For 7 crystals of space group Amm2 that contain oxygen, the band gap and lattice parameter a were calculated with HSE06, using the unnamed code. The results are given in the table below. The mean atomic mass column follows from the chemical formula and does not depend on the calculations.

| crystal | mean atomic mass (u) | band gap (eV) | a (Å) |
|---|---|---|---|
| BaSrZn2O4 | 52.5 | 3.8 | 5.90 |
| YBi3Se2O4 | 93.8 | 2.2 | 5.45 |
| Y3BiSe2O4 | 69.8 | 2.5 | 5.41 |
| BaTiO3 | 46.6 | 3.9 | 3.94 |
| BaNb6O16 | 41.3 | 3.1 | 3.85 |
| Nb6PbO16 | 44.4 | 3.1 | 3.84 |
| SrNb6O16 | 39.2 | 3.2 | 3.84 |

Averaged over the 3 crystals that contain niobium, the lattice parameter a is 3.84 Å, compared with 5.17 Å for the rest. In most cases, a higher mean atomic mass goes together with a larger lattice parameter a. One exception: YBi3Se2O4 has a higher mean atomic mass than BaSrZn2O4 (93.8 u against 52.5 u), while the lattice parameter a of YBi3Se2O4 is smaller (5.45 Å against 5.90 Å).